Calculations with PET-OMAD-S+D3(BJ) in UPET 0.3.1 gave the density and volume per atom listed here for 10 crystals of space group R3m. The mean atomic mass needed no calculation beyond the formula.

```json
[
  {"crystal": "TiSi3C4", "density (g/cm³)": 3.47, "mean atomic mass (u)": 22.5, "volume per atom (Å³)": 10.8},
  {"crystal": "AlGaIn2As4", "density (g/cm³)": 5.26, "mean atomic mass (u)": 78.3, "volume per atom (Å³)": 24.7},
  {"crystal": "ZrSi3O8", "density (g/cm³)": 2.12, "mean atomic mass (u)": 25.3, "volume per atom (Å³)": 19.8},
  {"crystal": "Mg5TeS4", "density (g/cm³)": 2.65, "mean atomic mass (u)": 37.7, "volume per atom (Å³)": 23.7},
  {"crystal": "BaTiO3", "density (g/cm³)": 6.24, "mean atomic mass (u)": 46.6, "volume per atom (Å³)": 12.4},
  {"crystal": "Sb2TeSe2", "density (g/cm³)": 6.67, "mean atomic mass (u)": 105.8, "volume per atom (Å³)": 26.4},
  {"crystal": "Cd5Te2Se2S", "density (g/cm³)": 5.82, "mean atomic mass (u)": 100.7, "volume per atom (Å³)": 28.7},
  {"crystal": "AlGaIn2P4", "density (g/cm³)": 4.22, "mean atomic mass (u)": 56.3, "volume per atom (Å³)": 22.2},
  {"crystal": "Cd2SeS", "density (g/cm³)": 5.45, "mean atomic mass (u)": 84.0, "volume per atom (Å³)": 25.6},
  {"crystal": "Al2In3As5", "density (g/cm³)": 5.08, "mean atomic mass (u)": 77.3, "volume per atom (Å³)": 25.3}
]
```

The volume per atom ranged from 10.8 Å³ for TiSi3C4 to 28.7 Å³ for Cd5Te2Se2S. On the whole, the volume per atom rose with the mean atomic mass, though not in every case. AlGaIn2As4 and Al2In3As5 went against this. AlGaIn2As4 had the higher mean atomic mass, 78.3 u against 77.3 u, but its volume per atom, 24.7 Å³, was smaller than the 25.3 Å³ of Al2In3As5. Across the table, the 3 crystals that contain selenium had a mean volume per atom of 26.9 Å³, and the others one of 19.8 Å³.